The table below lists the surface energy and mean nearest-neighbour distance of 9 films that contain zinc, calculated with rigid-ion Morse in LAMMPS.

```
crystal        crystal structure    film  surface energy (J/m²)  mean nearest-neighbour distance (Å)
Zn2SnO4(010)                Pbam   9.7 Å                    0.9                                 1.95
TiZnO3(11-20)                R3c  10.3 Å                    1.8                                 1.90
Mg3Zn2O5(001)               Immm   7.5 Å                    2.0                                 2.04
MgZn5O6(100)                  C2   4.8 Å                    1.3                                 1.91
Mg3ZnO4(110)              P4/mmm  10.7 Å                    1.1                                 2.10
ZnGeO3(100)                 Pnma   5.1 Å                    1.6                                 1.84
ZnO(110)             zinc blende   9.7 Å                    1.3                                 1.93
MgZn2O3(001)                Immm   4.5 Å                    2.0                                 2.05
MgZn3O4(100)                Imm2   6.9 Å                    1.1                                 1.98
```

The surface energy and the mean nearest-neighbour distance appear to be unrelated in this table. Among the crystals considered, Mg3ZnO4(110) has the largest mean nearest-neighbour distance (2.10 Å) and ZnGeO3(100) the smallest (1.84 Å).